For 7 crystals that contain rhodium, we calculated the net spin moments per atom. The calculations used r2SCAN+rVV10 and were carried out in VASP. A separate method, PBEsol, was used to relax the structures first. The mean atomic mass needs no simulation. Each formula determines it.

```
crystal            net moment per atom (μB)  mean atomic mass (u)
Co4Rh (Immm)                           1.66                 67.73
Co2Rh (CdI2 type)                      1.46                 73.59
Co3NiRh (Imm2)                         1.42                 67.68
Co2Ni2Rh (Immm)                        1.21                 67.63
Ni4Rh (Immm)                           0.78                 67.54
CoCuRh4O8 (F-43m)                      0.29                 47.29
CuRh2O4 (spinel)                       0.15                 47.62
```

Look down the table, and a pattern appears. A larger net spin moment per atom generally goes with a higher mean atomic mass. The tendency does not hold for Co4Rh and Co2Rh. Of the two, Co4Rh has the larger net spin moment per atom, at 1.66 μB compared with 1.46 μB. But its mean atomic mass of 67.73 u is lower than the 73.59 u of Co2Rh. At the top of the net spin moment per atom scale sits Co4Rh, with 1.66 μB. At the bottom sits CuRh2O4, with 0.15 μB.